Calculated lattice parameter a and density for crystals of space group Fm-3m that contain oxygen

I used VASP with PBE to calculate the lattice parameter a and density of the 8 crystals of space group Fm-3m that contain oxygen in this table. The mean atomic mass needs no calculation beyond the formula itself.

```
crystal    a (Å)  density (g/cm³)  mean atomic mass (u)
Ca2TiMoO6   7.84            4.405                    32
Mg2TaAlO6   7.63            5.265                    35
Ca2ZrSnO6   8.20            4.655                    39
Sr2MgTeO6   8.01            5.460                    42
Ce2ZrNiO6   8.01            6.800                    53
Sr2ZrPbO6   8.45            6.279                    57
Ba2ScTaO6   8.32            6.890                    60
TaPb2SbO6   8.49            8.833                    81
```

On the whole, the mean atomic mass is higher where the lattice parameter a is larger. Ca2ZrSnO6 and Ce2ZrNiO6 go against this. Ca2ZrSnO6 has the larger lattice parameter a of the two, 8.20 Å compared with 8.01 Å, but its mean atomic mass, 39 u, is lower than the 53 u of Ce2ZrNiO6.